Results for crystals that contain silicon, minimum direct gap and mean nearest-neighbour distance

Calculated minimum direct gap and mean nearest-neighbour distance are given for 15 crystals that contain silicon. The calculations were done with r2SCAN+rVV10 in VASP.

| crystal | structure | minimum direct gap (eV) | mean nearest-neighbour distance (Å) |
|---|---|---|---|
| Si7GeC8 | P3m1 | 3.743 | 1.889 |
| Si11Ge | C2 | 0.837 | 2.353 |
| Si11C | C2 | 0.538 | 2.165 |
| SiGeSn2 | P-4m2 | 0.346 | 2.617 |
| Ru4Si3Ge | R3 | 0.367 | 2.396 |
| WSi2 | P6_222 | 0.847 | 2.560 |
| BaAlSiH | P3m1 | 1.409 | 2.141 |
| Si3N4 | P6_3/m | 5.171 | 1.730 |
| MoSi2 | P6_222 | 0.693 | 2.553 |
| SiPb5O8 | P-1 | 2.664 | 1.991 |
| SiGe5 | P3m1 | 0.726 | 2.424 |
| SrAlSiH | P3m1 | 1.495 | 2.108 |
| SiO2 | P6_422 | 6.371 | 1.607 |
| CaAlSiH | P3m1 | 1.452 | 2.078 |
| TaCoSi | half-Heusler | 1.876 | 2.418 |

- Of all entries, the minimum direct gap of SiO2 is largest (6.371 eV). That of SiGeSn2 is smallest (0.346 eV).
- A tendency is seen between minimum direct gap and mean nearest-neighbour distance. Where the minimum direct gap is larger, the mean nearest-neighbour distance is mostly smaller.
- Against this tendency, the mean nearest-neighbour distance of WSi2 (2.560 Å) is larger than that of Si11C (2.165 Å), although WSi2 has a larger minimum direct gap (0.847 eV against 0.538 eV).
- Consider CaAlSiH 1.452 eV, SrAlSiH 1.495 eV, BaAlSiH 1.409 eV. One element is replaced by the next one down its group. The minimum direct gap does not change in one direction.